### How crystals of three elements compare: effective hole mass and minimum direct gap

Below are calculated effective hole mass and minimum direct gap for 16 crystals of three elements. The calculations used PBE+D3 and ran in Quantum ESPRESSO. The structures themselves were not relaxed here. That was done before, with PBE.

```
crystal   structure  hole mass (mₑ)  minimum direct gap (eV)
GaIn5P6        P3m1            0.12                     0.35
Al2SbAs         R3m            0.18                     0.37
GaInP2        P-4m2            0.14                     0.75
Zn4CdSe5      I-4m2            0.20                     0.92
Al3Sb2As       Imm2            0.17                     1.00
MgSiAs2      Pna2_1            0.27                     1.49
AlInP2        P-4m2            0.24                     1.55
MgZnSe2         R3m            0.32                     1.55
Zn4CdS5       I-4m2            0.36                     1.69
Al4AsP3          Cm            0.31                     1.73
KBiO2          R-3m            2.20                     1.73
Al2CS           R3m            0.48                     1.84
Al3InN4          Pm            0.68                     1.99
Si4SnC5        P3m1            0.60                     2.42
Ge2N2O       Cmc2_1            1.52                     2.64
Si2CO6           C2            2.71                     6.27
```

At the top for effective hole mass stands Si2CO6, with 2.71 mₑ. At the bottom stands GaIn5P6, with 0.12 mₑ. As a rule, the minimum direct gap goes up with the effective hole mass. It is a tendency, not a law. The tendency does not hold for KBiO2 and Si4SnC5. With 2.20 mₑ against 0.60 mₑ, KBiO2 has the larger effective hole mass, but with 1.73 eV against 2.42 eV, its minimum direct gap is smaller. 3 crystals in the table contain oxygen. Their mean effective hole mass is 2.14 mₑ. For the rest, it is 0.31 mₑ.